This table holds calculated minimum direct gaps for 14 crystals that contain oxygen. The method was HSE03, run in VASP. Before these calculations, each crystal structure had been relaxed with PBEsol. The mean atomic mass is not a calculated result. It follows directly from the formula.

\begin{tabular}{lrrr}
\hline
crystal & structure & mean atomic mass (u) & minimum direct gap (eV) \\
\hline
LaScO3 & Pnma & 46.37 & 5.6 \\
LaScO3 & P3m1 & 46.37 & 5.2 \\
TiO2 & Pnma & 26.62 & 4.6 \\
SnSiO4 & F-43m & 35.13 & 4.5 \\
HfTiO4 & Pmc2\_1 & 48.39 & 4.4 \\
AlInO3 & R32 & 37.96 & 4.3 \\
ScNbGe2O8 & I-4 & 34.26 & 4.2 \\
MgSc2Ga2CdO8 & Pm & 35.29 & 3.9 \\
TiSnO4 & P-3m1 & 38.43 & 3.9 \\
SnSiO4 & P321 & 35.13 & 3.8 \\
HfTiO4 & I-4m2 & 48.39 & 3.7 \\
CuScO2 & P6\_3/mmc & 35.12 & 3.6 \\
Sc2ZrPbO6 & R32 & 48.43 & 3.3 \\
ZnO & wurtzite & 40.69 & 2.3 \\
\hline
\end{tabular}

Of all the crystals here, LaScO3 (Pnma) has the largest minimum direct gap: 5.6 eV. At the other end sits ZnO, with 2.3 eV. Sorting by mean atomic mass does not sort by minimum direct gap. In this set they seem unrelated.